### Calculated maximum zone-centre phonon frequency without LO shift and mean nearest-neighbour distance for crystals of space group I4/mmm

Let's start with the table. It has 19 crystals of space group I4/mmm, and the maximum zone-centre phonon frequency without LO shift and mean nearest-neighbour distance for each come from calculations with PBE in the unnamed code.

| crystal | max. phonon at Γ, no LO shift (cm⁻¹) | mean nearest-neighbour distance (Å) |
|---|---|---|
| Pt2BC2 | 1504 | 1.730 |
| CaO2 | 863 | 1.823 |
| Li2Nb2PbO7 | 763 | 2.052 |
| Li2Ta2PbO7 | 758 | 2.055 |
| Sc4AlN5 | 743 | 2.149 |
| Hf3CN2 | 563 | 2.273 |
| NaLiO | 561 | 2.030 |
| Nb2S5 | 492 | 2.336 |
| Na4LiF5 | 461 | 2.213 |
| LaPd2Si2 | 357 | 2.624 |
| NbSi2 | 326 | 2.692 |
| YScSi | 272 | 2.927 |
| Ti2Cd | 268 | 2.832 |
| BaRu2As2 | 267 | 2.647 |
| LaRu2As2 | 267 | 2.617 |
| SrPb2Cl6 | 250 | 2.792 |
| GdNi2Ge2 | 248 | 2.526 |
| CdPb2Cl6 | 234 | 2.753 |
| Cs2RbCl3 | 125 | 3.419 |

- Among these crystals, Cs2RbCl3 has the largest mean nearest-neighbour distance, 3.419 Å, while Pt2BC2 has the smallest, 1.730 Å.
- Now compare maximum zone-centre phonon frequency without LO shift with mean nearest-neighbour distance: crystals with a higher maximum zone-centre phonon frequency without LO shift mostly have a smaller mean nearest-neighbour distance.
- Not every crystal fits, though. YScSi has a maximum zone-centre phonon frequency without LO shift of 272 cm⁻¹ against 248 cm⁻¹ for GdNi2Ge2, but its mean nearest-neighbour distance, at 2.927 Å, is larger than the 2.526 Å of GdNi2Ge2.
- Another case of the same kind is NbSi2 next to LaRu2As2. Here NbSi2 sits at 326 cm⁻¹ in maximum zone-centre phonon frequency without LO shift and LaRu2As2 at 267 cm⁻¹, so NbSi2 is the one whose maximum zone-centre phonon frequency without LO shift is higher. Even so, NbSi2 has a mean nearest-neighbour distance of 2.692 Å, which is larger than the 2.617 Å of LaRu2As2.